## Mean nearest-neighbour distance, work function and surface energy in films that contain scandium

The table lists the mean nearest-neighbour distance, work function and surface energy of 14 films that contain scandium, calculated with r2SCAN in the unnamed plane-wave code.

| crystal | crystal structure | film | mean nearest-neighbour distance (Å) | work function (eV) | surface energy (J/m²) |
|---|---|---|---|---|---|
| Sc3RuC4(100) | Immm | 6.6 Å | 1.839 | 3.52 | 2.2 |
| ScRh(110) | CsCl type | 11.3 Å | 2.724 | 3.99 | 1.7 |
| Sc6As2S(110) | C2/m | 14.1 Å | 2.623 | 3.42 | 1.5 |
| Sc4AlInN6(010) | C2/m | 4.7 Å | 2.130 | 3.12 | 3.2 |
| Sc2Nb2AgAu(010) | Cm | 7.6 Å | 2.735 | 3.54 | 1.6 |
| YSc2In2N5(100) | C2/m | 9.4 Å | 2.173 | 5.07 | 2.4 |
| ScOs2(10-10) | P6_3/mmc | 4.5 Å | 2.595 | 3.85 | 2.6 |
| Sc2PtIr(110) | P4/mmm | 6.8 Å | 2.733 | 3.98 | 1.6 |
| LaScTe(100) | P4/nmm | 8.9 Å | 3.132 | 3.10 | 0.9 |
| ScInCu(11-20) | P6_3/mmc | 6.7 Å | 2.711 | 4.30 | 1.5 |
| Sc4AlGaN6(010) | C2/m | 4.6 Å | 2.095 | 3.06 | 3.2 |
| Y2Sc2Si3(11-20) | P-6m2 | 11.8 Å | 2.659 | 3.67 | 1.1 |
| YScSb(100) | P4/nmm | 4.3 Å | 3.038 | 3.41 | 1.2 |
| ScAuSn(110) | half-Heusler | 20.7 Å | 2.773 | 4.08 | 1.5 |

Of the crystals listed, YSc2In2N5(100) has the largest work function (5.07 eV) and Sc4AlGaN6(010) the smallest (3.06 eV). In this table the mean nearest-neighbour distance and the work function show no clear relation.